Calculations with PBEsol in VASP provided the substitution energy and distance to the site's neighbours of 6 iron-doped crystals that contain germanium, which are listed in the table below.

```
crystal   crystal structure                      defect  substitution energy (eV)  mean distance to neighbours (Å)
Si2GeN4                  Pm  Fe-doped, cell of 28 atoms                       5.1                           1.8310
GeO2               P4_2/mnm  Fe-doped, cell of 24 atoms                       1.7                           1.8749
LaNi2Ge2             I4/mmm  Fe-doped, cell of 25 atoms                       0.6                           2.3758
Ni2Ge              P6_3/mmc  Fe-doped, cell of 36 atoms                       0.5                           2.5188
Co8Si7Ge                 R3  Fe-doped, cell of 32 atoms                       0.3                           2.5246
YCo2Ge2              I4/mmm  Fe-doped, cell of 25 atoms                       0.2                           2.2954
```

In general, a higher substitution energy goes with a smaller distance to the site's neighbours, although the trend is not strict. Fe-doped Ni2Ge and Fe-doped YCo2Ge2 run against this tendency. Fe-doped Ni2Ge has the higher substitution energy of the two (0.5 eV and 0.2 eV), while its distance to the site's neighbours is larger (2.5188 Å and 2.2954 Å). With 2.5246 Å, the distance to the site's neighbours of Fe-doped Co8Si7Ge is the largest in the table. That of Fe-doped Si2GeN4, 1.8310 Å, is the smallest.

Each defect is neutral. Its energy is taken for atoms exchanged with the pure elements.